I calculated the volume per atom, net spin moment per atom outside the frozen 4f shells and formation energy of 7 crystals that contain thulium with PBE in VASP 6.6.1, and the table below lists the results. Unlike the other columns, the mean atomic mass is not computed but read off the formula.

```
crystal	volume per atom (Å³)	net moment per atom, without frozen 4f (μB)	formation energy (eV/atom)	mean atomic mass (u)
TmCr6Sb6 (Cmcm)	18.5	1.0	0.05	93.2
Tm2Al9Fe3 (Cmcm)	15.8	0.1	-0.41	53.4
NdTmMn5Sn (Cmcm)	18.7	0.5	0.07	88.3
TmFe12B6 (R-3m)	10.2	1.0	-0.29	47.6
ErTmCo12P7 (P-6)	11.9	0.2	-0.82	60.0
TmAlFe6Au3 (R-3c)	16.8	1.4	0.09	102.0
TmMn6Sn6 (P6/mmm)	17.7	1.0	-0.12	93.1
```

- I get the smallest net spin moment per atom outside the frozen 4f shells for Tm2Al9Fe3 (0.1 μB) and the largest net spin moment per atom outside the frozen 4f shells for TmAlFe6Au3 (1.4 μB).
- On the whole the formation energy goes up with the net spin moment per atom outside the frozen 4f shells, with some exceptions.
- I note TmFe12B6 as an exception. Against NdTmMn5Sn, it has the larger net spin moment per atom outside the frozen 4f shells (1.0 μB against 0.5 μB), while its formation energy is lower (−0.29 eV/atom against 0.07 eV/atom).